Below are calculated maximum gap near the Fermi level and change in volume per atom for 8 point defects in crystals that contain oxygen. The calculations used revTPSS and ran in VASP 6.6.1.

```json
[
  {"crystal": "CdSb2O6", "crystal structure": "P-31m", "defect": "Sn-doped, cell of 27 atoms", "max. gap near the Fermi level (eV)": 1.6, "change in volume (%)": 0.23},
  {"crystal": "TiO2", "crystal structure": "Pnma", "defect": "25% Sb", "max. gap near the Fermi level (eV)": 2.3, "change in volume (%)": 5.79},
  {"crystal": "ZrO2", "crystal structure": "Ccce", "defect": "25% N, −3.6% biaxial strain in the (110) plane", "max. gap near the Fermi level (eV)": 1.9, "change in volume (%)": 2.63},
  {"crystal": "ZrHfTi2O8", "crystal structure": "Imm2", "defect": "Bi-doped, cell of 36 atoms", "max. gap near the Fermi level (eV)": 1.0, "change in volume (%)": 3.31},
  {"crystal": "BaZr2PbO6", "crystal structure": "Pmm2", "defect": "16.7% F", "max. gap near the Fermi level (eV)": 1.9, "change in volume (%)": 0.65},
  {"crystal": "Nb2O5", "crystal structure": "C2/c", "defect": "P-doped, cell of 28 atoms", "max. gap near the Fermi level (eV)": 1.0, "change in volume (%)": 3.62},
  {"crystal": "Ta2O5", "crystal structure": "Cmmm", "defect": "P-doped, cell of 28 atoms", "max. gap near the Fermi level (eV)": 0.8, "change in volume (%)": 2.88},
  {"crystal": "Mg6ZnO7", "crystal structure": "R-3m", "defect": "14.3% N", "max. gap near the Fermi level (eV)": 1.7, "change in volume (%)": 1.88}
]
```

Does the maximum gap near the Fermi level follow the change in volume per atom here? Not in any clear way. The maximum gap near the Fermi level ranges from 0.8 eV for P-doped Ta2O5 up to 2.3 eV for TiO2 with 25% Sb.